# Crystals that contain technetium: density and volume per atom

For 6 crystals that contain technetium, the table gives the density and volume per atom obtained from PBEsol calculations in VASP. The column of mean atomic mass needs no calculation, since it follows from the formula.

| crystal | density (g/cm³) | mean atomic mass (u) | volume per atom (Å³) |
|---|---|---|---|
| RuTc (WC type) | 12.1 | 99.03 | 13.64 |
| TiTc2 (I4/mmm) | 9.4 | 80.62 | 14.31 |
| TcN2 (fluorite) | 7.5 | 41.67 | 9.27 |
| LiTc (CsCl type) | 7.2 | 51.97 | 11.98 |
| TcP2 (fluorite) | 5.8 | 52.98 | 15.08 |
| LiTcO3 (cubic perovskite) | 4.6 | 30.39 | 10.89 |

Where the mean atomic mass is higher, the volume per atom is usually larger too. An exception is RuTc against TcP2: RuTc has the higher mean atomic mass of the two (99.03 u against 52.98 u), yet its volume per atom of 13.64 Å³ is smaller than that of TcP2 (15.08 Å³). With a mean atomic mass of 51.97 u for LiTc and 52.98 u for TcP2, the two are almost alike in this respect, while their volumes per atom of 11.98 Å³ and 15.08 Å³ differ clearly. Among these crystals, TcP2 has the largest volume per atom, at 15.08 Å³, while TcN2 has the smallest, at 9.27 Å³.